# Mean nearest-neighbour distance and formation energy for crystals of space group P6_3/mmc

The mean nearest-neighbour distance and formation energy of 15 crystals of space group P6_3/mmc in this table come from SCAN calculations in VASP. Mean atomic mass is fixed by the formula, so it is not a result of these calculations.

| crystal | mean nearest-neighbour distance (Å) | formation energy (eV/atom) | mean atomic mass (u) |
|---|---|---|---|
| NbPt3 | 2.730 | −0.81 | 170 |
| NbIr3 | 2.695 | −0.76 | 167 |
| Ta2Sb | 2.778 | 0.21 | 161 |
| Ta2Sn | 2.776 | 0.15 | 160 |
| Ta2Ga | 2.666 | −0.18 | 144 |
| TaAs | 2.521 | 0.11 | 128 |
| ZrRu2 | 2.678 | −0.48 | 98 |
| TaC | 2.129 | −0.49 | 96 |
| ZrNi2Sb | 2.584 | −0.65 | 83 |
| ScRu2 | 2.663 | −0.48 | 82 |
| ZrInNi2 | 2.584 | −0.48 | 81 |
| NbNi3 | 2.486 | −0.28 | 67 |
| ZrAlNi2 | 2.492 | −0.73 | 59 |
| CaHCl | 2.467 | −1.68 | 26 |
| AlN | 1.898 | −1.60 | 20 |

The mean nearest-neighbour distance is largest for Ta2Sb, at 2.778 Å, and smallest for AlN, at 1.898 Å. The mean atomic mass and the mean nearest-neighbour distance tend to rise together: a higher mean atomic mass mostly comes with a larger mean nearest-neighbour distance. The trend fails for TaAs against ScRu2. Mean atomic mass: 128 u and 82 u. Mean nearest-neighbour distance: 2.521 Å and 2.663 Å. So TaAs has the higher mean atomic mass, yet its mean nearest-neighbour distance is smaller. TaC and ZrInNi2 likewise go against the tendency. The mean atomic mass of TaC is higher (96 u against 81 u), and still its mean nearest-neighbour distance is smaller (2.129 Å against 2.584 Å).